**Results for crystals of space group P-3 that contain phosphorus: net spin moment per atom and formation energy**

This section turns to 7 crystals of space group P-3 that contain phosphorus, whose net spin moment per atom and formation energy were computed with PBE+U as implemented in VASP and are listed in the table that follows.

| crystal | net moment per atom (μB) | formation energy (eV/atom) |
|---|---|---|
| BaV2P2O8 | 0.00 | −2.734 |
| CaNi2P2O8 | 0.00 | −2.504 |
| SrMn2P2O8 | 0.00 | −2.815 |
| Eu2Rh6Ir6P7 | 0.66 | −0.707 |
| BaMn2P2O8 | 0.00 | −2.822 |
| Eu2Au12As6P | 0.67 | −0.178 |
| Eu2Cu12P7 | 0.65 | −0.302 |

- Within this set, Eu2Au12As6P has the highest formation energy, at −0.178 eV/atom, whereas BaMn2P2O8 has the lowest formation energy, at −2.822 eV/atom.
- There is a general tendency for the net spin moment per atom to increase along with the formation energy: a higher formation energy usually goes together with a larger net spin moment per atom.
- The comparison between Eu2Cu12P7 and Eu2Rh6Ir6P7 does not fit this picture. The formation energy of Eu2Cu12P7 is −0.302 eV/atom, higher than the −0.707 eV/atom of Eu2Rh6Ir6P7, but the net spin moment per atom of Eu2Cu12P7 is smaller, at 0.65 μB compared with 0.66 μB.
- Averaging the formation energy separately gives −2.719 eV/atom for the 4 crystals that contain oxygen and −0.396 eV/atom for the rest of the table.